### Transverse speeds of sound of crystals of three elements: calculated values

The table lists the transverse speeds of sound of 12 crystals of three elements, calculated with MACE-MPA-0 in MACE 0.3.16. The mean atomic mass in the table was obtained directly from the formula and not from the calculations.

```
crystal       structure  mean atomic mass (u)  transverse speed of sound (km/s)
CePdSn     half-Heusler                   122                               2.0
YTlGe              Cmcm                   122                               1.5
Hf3Ta2Al3      P6_3/mcm                   122                               2.3
LuTaO4               P1                    70                               2.7
Al2SiO5            Cmcm                    20                               5.8
TiAlO3              R3c                    25                               4.4
Ga5SbAs4             Cm                    77                               2.4
In3Ru2Pb           Pmna                   126                               2.1
Zr4CN3            Pm-3m                    52                               4.7
NbAlO4             Pbcn                    31                               4.3
ZnSiN2              R3m                    30                               4.3
Mn2TeSe             R3m                    79                               1.8
```

- Among these crystals, the transverse speed of sound was highest for Al2SiO5, with 5.8 km/s, and lowest for YTlGe, with 1.5 km/s.
- The data showed a general tendency for the transverse speed of sound to be lower where the mean atomic mass was higher.
- The tendency did not hold for Hf3Ta2Al3 compared with Mn2TeSe: with a higher mean atomic mass (122 u against 79 u), Hf3Ta2Al3 had a higher transverse speed of sound, 2.3 km/s against 1.8 km/s.
- In3Ru2Pb and YTlGe formed a further exception: the mean atomic mass of In3Ru2Pb was higher (126 u against 122 u), whereas its transverse speed of sound was higher (2.1 km/s against 1.5 km/s).
- The mean transverse speed of sound was 4.3 km/s among the 4 crystals that contain oxygen and 2.6 km/s among the others.